# Band gap and effective hole mass for a set of crystals that contain nitrogen

The band gap and effective hole mass given below were computed for 6 crystals that contain nitrogen at the OFR2 level, with VASP 6.6.1 used for all runs.

\begin{tabular}{lrrr}
\hline
crystal & structure & band gap (eV) & hole mass (mₑ) \\
\hline
Ga3BP2N2 & P-4m2 & 0.304 & 0.24 \\
YScC3N6 & Cm & 2.075 & 1.31 \\
B2PN & Pmn2\_1 & 0.475 & 0.37 \\
TiGeN2O & Cc & 2.696 & 1.93 \\
MgWN2 & P6\_3/mmc & 1.135 & 0.38 \\
Sc2C3N6 & C2/m & 1.770 & 1.15 \\
\hline
\end{tabular}

The order of the crystals by band gap is identical to their order by effective hole mass. The largest effective hole mass in the table is found for TiGeN2O (1.93 mₑ), and the smallest effective hole mass for Ga3BP2N2 (0.24 mₑ).